We calculated the volume per atom and band gap of 10 crystals of space group I-4m2 that contain oxygen with r2SCAN, using VASP 6.6.1, and the results are collected in the table.

| crystal | volume per atom (Å³) | band gap (eV) |
|---|---|---|
| Hf2WSiO8 | 11.698 | 0.00 |
| SnAsO4 | 12.841 | 0.00 |
| SnSbO4 | 14.412 | 0.00 |
| SnBiO4 | 15.471 | 0.00 |
| HfSi2GeO8 | 10.030 | 2.25 |
| HfTiO4 | 12.648 | 2.67 |
| TiSnO4 | 12.681 | 2.78 |
| LaTi2TaO8 | 13.172 | 2.93 |
| ZrSnO4 | 14.122 | 3.90 |
| ZrHfSiSnO8 | 11.993 | 4.20 |

The volume per atom and the band gap do not appear to be connected in any evident way here. The mean volume per atom is 11.240 Å³ for the 3 crystals that contain silicon and 13.621 Å³ for all the others.